Results for films with (10-10) faces: work function, maximum atomic spin moment and density of states near the Fermi level

The table below covers 7 films with (10-10) faces. Its columns give the work function, maximum atomic spin moment and density of states near the Fermi level. None of these values was measured. They come from WC calculations in SIESTA 5.4.2. Before these calculations, the structures had been relaxed with PBE.

```
crystal             crystal structure                     film  work function (eV)  max. spin moment of an atom (μB)  DOS within 0.2 eV of the Fermi level (states/eV per atom)
MnNiTe2(10-10)                  P-3m1                    3.5 Å               4.502                               4.3                                                       0.69
ZnCo(10-10)                 NiAs type                    4.5 Å               4.501                               1.5                                                       0.98
NiPd5(10-10)                    P-3m1                    9.6 Å               4.981                               1.0                                                       1.80
Ti3Ag2PdGe3(10-10)                  –  12 Å, Pd at the surface               3.568                               0.9                                                       0.73
TiAgGe(10-10)                       –  12 Å, Ag at the surface               3.634                               0.9                                                       0.79
Ti3ZnAg2Ge3(10-10)                  –  12 Å, Zn at the surface               3.776                               0.6                                                       0.68
Ti3TlAg2Ge3(10-10)                  –  12 Å, Tl at the surface               3.421                               0.2                                                       0.89
```

- Of all crystals here, MnNiTe2(10-10) has the largest maximum atomic spin moment: 4.3 μB. Ti3TlAg2Ge3(10-10) has the smallest maximum atomic spin moment: 0.2 μB.
- Compare the work function with the maximum atomic spin moment. On the whole, a larger work function comes with a larger maximum atomic spin moment.
- Compare Ti3ZnAg2Ge3(10-10) with Ti3Ag2PdGe3(10-10). The work function is 3.776 eV for Ti3ZnAg2Ge3(10-10) and 3.568 eV for Ti3Ag2PdGe3(10-10). By the tendency, you would expect the opposite of what we find: the maximum atomic spin moment of Ti3ZnAg2Ge3(10-10) is smaller, 0.6 μB against 0.9 μB.